Volume per atom, density and density of states near the Fermi level of crystals that contain aluminium

Calculations with mBEEF in VASP gave the volume per atom, density and density of states near the Fermi level of 11 crystals that contain aluminium, which are collected in the table.

| crystal | structure | volume per atom (Å³) | density (g/cm³) | DOS within 0.2 eV of the Fermi level (states/eV per atom) |
|---|---|---|---|---|
| Al3Co2 | P-3m1 | 13.15 | 5.02 | 0.755 |
| TiAl2W5 | P-4m2 | 15.03 | 14.10 | 0.456 |
| Al2SnPbO6 | P4/mmm | 10.34 | 7.64 | 0.186 |
| AlGaBi2 | R3m | 32.12 | 6.65 | 0.036 |
| Nb6AlGa | Pm-3 | 16.92 | 8.02 | 1.284 |
| Zn2Al3 | P-3m1 | 17.14 | 4.10 | 0.387 |
| Al3Pd2 | P-3m1 | 15.66 | 6.23 | 0.231 |
| Al5Ir | Pmmm | 14.69 | 6.16 | 0.354 |
| Al5Cu | Pmmm | 15.04 | 3.65 | 0.325 |
| Al2W3Mo3 | R32 | 14.89 | 12.45 | 0.429 |
| TiAl3 | I4/mmm | 15.56 | 3.44 | 0.428 |

The density does not follow the density of states near the Fermi level in any evident way here. The highest density of states near the Fermi level in the table is that of Nb6AlGa, at 1.284 states/eV per atom, and the lowest is that of AlGaBi2, at 0.036 states/eV per atom. The density of states near the Fermi level of Al2W3Mo3 is 0.429 states/eV per atom and that of TiAl3 is 0.428 states/eV per atom, almost equal. Their density, however, differs clearly: 12.45 g/cm³ against 3.44 g/cm³.